**Table of Fermi velocity, net spin moment per atom and density of states near the Fermi level for crystals that contain nickel**

Calculations with WC in SIESTA 5.4.2 gave the Fermi velocity, net spin moment per atom and density of states near the Fermi level of 10 crystals that contain nickel, which are collected in this table. The crystal structures had been relaxed with PBEsol before these calculations. Unlike the other columns, the mean atomic mass followed directly from the chemical formula.

| crystal | structure | mean Fermi velocity (×10⁵ m/s) | net moment per atom (μB) | DOS within 0.2 eV of the Fermi level (states/eV per atom) | mean atomic mass (u) |
|---|---|---|---|---|---|
| MnNi | CsCl type | 3.3 | 2.17 | 0.8 | 57 |
| FeNi2 | CdI2 type | 3.7 | 1.27 | 0.8 | 58 |
| MnInNi2 | Heusler | 4.7 | 1.05 | 0.7 | 72 |
| CoNi3 | I4/mmm | 2.6 | 0.90 | 1.3 | 59 |
| CoNiPt2 | I-4m2 | 2.9 | 0.80 | 1.2 | 127 |
| CoNi2Cu | Pmm2 | 2.5 | 0.70 | 1.1 | 60 |
| Ni3Pt | Cu3Au type | 2.6 | 0.60 | 1.6 | 93 |
| Ni3Pd | R-3m | 2.6 | 0.58 | 1.6 | 71 |
| Ni3Pd | Pmmm | 2.2 | 0.57 | 1.6 | 71 |
| Ni2PdPt | C2/m | 2.6 | 0.51 | 1.5 | 105 |

Where the net spin moment per atom was larger, the density of states near the Fermi level was usually lower. The tendency did not hold for CoNi3 and CoNi2Cu. CoNi3 had a net spin moment per atom of 0.90 μB and a density of states near the Fermi level of 1.3 states/eV per atom, while CoNi2Cu had 0.70 μB and 1.1 states/eV per atom, so the larger net spin moment per atom came with the higher density of states near the Fermi level. The calculated net spin moment per atom was largest for MnNi (2.17 μB) and smallest for Ni2PdPt (0.51 μB). A mean net spin moment per atom of 0.55 μB was found for the 3 crystals that contain palladium, compared with 1.07 μB for the remaining ones.